Computed ionisation energy, band gap and electron affinity for a set of films that contain indium

The following table contains calculated values of ionisation energy, band gap and electron affinity for 8 films that contain indium. The calculations were carried out in GPAW 26.7.0 with PBE.

```
crystal	crystal structure	film	ionisation energy (eV)	band gap (eV)	electron affinity (eV)
Sc5InN6(100)	C2/m	6.8 Å	3.76	0.85	2.9
GaInP2(11-20)	R3m	4.1 Å	5.47	1.98	3.5
InP(11-20)	wurtzite	4.2 Å	5.59	2.03	3.6
Al2In2SbP3(11-20)	–	8 Å, Sb at the surface	5.15	1.35	3.8
Al2InP3(100)	Cmc2_1	17.9 Å	5.63	1.70	3.9
LiInSe2(010)	Pna2_1	8.6 Å	6.02	1.84	4.2
GaIn2Sb2As(11-20)	P3m1	6.7 Å	4.74	0.37	4.4
In2CS(11-20)	R3m	9.6 Å	4.72	0.26	4.5
```

The band gap ranges from 0.26 eV for In2CS(11-20) to 2.03 eV for InP(11-20). When the crystals are compared in pairs, the one with the larger band gap usually also has the higher ionisation energy. Not all crystals follow the trend, as GaInP2(11-20) and Al2InP3(100) show. The band gap is larger for GaInP2(11-20) (1.98 eV versus 1.70 eV), but the ionisation energy of GaInP2(11-20), 5.47 eV, is lower than that of Al2InP3(100), 5.63 eV. For the 4 crystals that contain phosphorus, the band gap averages 1.76 eV. The remaining crystals average 0.83 eV.